Crystals that contain arsenic and their elastic constant C44, bulk modulus, volume per atom and Young's modulus

The table holds 9 crystals that contain arsenic. It lists their elastic constant C44, bulk modulus, volume per atom and Young's modulus. UPET was used to compute these with PET-MAD-S 1.6.

| crystal | structure | C44 (GPa) | bulk modulus (GPa) | volume per atom (Å³) | Young's modulus (GPa) |
|---|---|---|---|---|---|
| In3AsP2 | I4/mmm | 33 | 72 | 21.469 | 104.09 |
| Al4In2As5N | P3m1 | 30 | 72 | 22.369 | 95.35 |
| Cu3AsS4 | I-42m | 47 | 80 | 18.165 | 85.92 |
| AlGa2In3As6 | P3m1 | 26 | 60 | 25.621 | 80.80 |
| Ca2As | I4/mmm | 32 | 45 | 27.061 | 79.68 |
| AlIn4As2P3 | R3m | 27 | 64 | 25.665 | 78.41 |
| K2Be2SbAs | P-6m2 | 18 | 37 | 25.262 | 66.93 |
| Zn2AsI | P3m1 | 9 | 30 | 27.588 | 42.71 |
| Ca2AsCl | P3m1 | 3 | 36 | 29.935 | 26.59 |

Crystals with a higher Young's modulus mostly have a higher bulk modulus as well. This is a tendency, not a strict rule. An exception: In3AsP2 has a Young's modulus of 104.09 GPa, above the 85.92 GPa of Cu3AsS4. Its bulk modulus, 72 GPa, is lower than the 80 GPa of Cu3AsS4. The Young's modulus ranges from 26.59 GPa to 104.09 GPa. The low end is Ca2AsCl. The high end is In3AsP2.